Calculated band gaps for 8 crystals that contain barium are given in the table. The calculations used PBE as implemented in VASP. The geometries used here come from an earlier relaxation with PBEsol. Unlike the other columns, the mean atomic mass is taken from the formula rather than from any calculation.

| crystal | structure | band gap (eV) | mean atomic mass (u) |
|---|---|---|---|
| BaSrTiSnO6 | F-43m | 3.130 | 48.75 |
| BaCaTa2O6 | Fm-3m | 0.000 | 63.53 |
| Ba3Zr2Te7 | I4/mmm | 0.000 | 123.97 |
| BaSr2Zr3O9 | P-3m1 | 3.310 | 48.68 |
| BaSr3HF7 | Amm2 | 4.755 | 44.52 |
| BaBiBrO2 | I4mm | 1.809 | 91.64 |
| Ba2Zr3NbPb2O12 | I4mm | 0.000 | 62.38 |
| Ba2HfNbO6 | P4/mmm | 0.000 | 64.21 |

There is a general tendency for the mean atomic mass to be lower in crystals whose band gap is larger, with some departures. One departure from the trend: BaBiBrO2 has a larger band gap than Ba2Zr3NbPb2O12 (1.809 eV versus 0.000 eV), while its mean atomic mass is higher (91.64 u versus 62.38 u). For the 3 crystals that contain strontium, the band gap averages 3.732 eV. The remaining crystals average 0.362 eV.